The values below are calculated, not measured. They give the shear modulus and formation energy of 8 crystals of space group P-3m1, from PET-OMat-S runs in UPET.

| crystal | shear modulus (GPa) | formation energy (eV/atom) |
|---|---|---|
| Na3AsP2H18 | 6.73 | 0.124 |
| Fe5CoSe6 | 18.26 | -0.079 |
| Cr2Co2SiGe | 59.44 | -0.222 |
| MnCrP2 | 86.40 | -0.499 |
| Nb4AlGaC2 | 97.34 | -0.542 |
| VCrP2 | 129.08 | -0.677 |
| BaPb2S3 | 25.95 | -1.049 |
| HfTiVN3 | 135.75 | -1.510 |

Of all crystals here, Na3AsP2H18 has the highest formation energy. Its value is 0.124 eV/atom. The lowest formation energy belongs to HfTiVN3, with -1.510 eV/atom. The formation energy and the shear modulus tend to move in opposite ways. A higher formation energy usually comes with a lower shear modulus. Among the departures from this tendency is MnCrP2. Its formation energy of -0.499 eV/atom exceeds the -1.049 eV/atom of BaPb2S3, whereas its shear modulus (86.40 GPa) is higher than the 25.95 GPa found for BaPb2S3.